### Status of the lattice parameter a and density calculations for crystals of the CsCl type

I have now computed lattice parameter a and density for 8 crystals of the CsCl type with PBEsol, running GPAW 26.7.0, and the results are collected in the following table. The mean atomic mass column is taken from the formulas and not from any of the runs.

```
crystal,mean atomic mass (u),a (Å),density (g/cm³)
TlI,165.6,4.1292,7.8
TiAu,122.4,3.2209,12.2
AlPt,111.0,3.0625,12.8
CsBr,106.4,4.2404,4.6
NbRu,97.0,3.1368,10.4
TiPd,77.1,3.1339,8.3
AlCu,45.3,2.9632,5.8
CuO,39.8,2.5963,7.5
```

As far as I can see, the mean atomic mass tends to follow the lattice parameter a: where the lattice parameter a is larger, the mean atomic mass is usually higher too. I note an exception in CsBr compared with TiAu: its lattice parameter a is larger (4.2404 Å versus 3.2209 Å), while its mean atomic mass is lower (106.4 u versus 122.4 u). The lattice parameter a ranges from 2.5963 Å for CuO to 4.2404 Å for CsBr.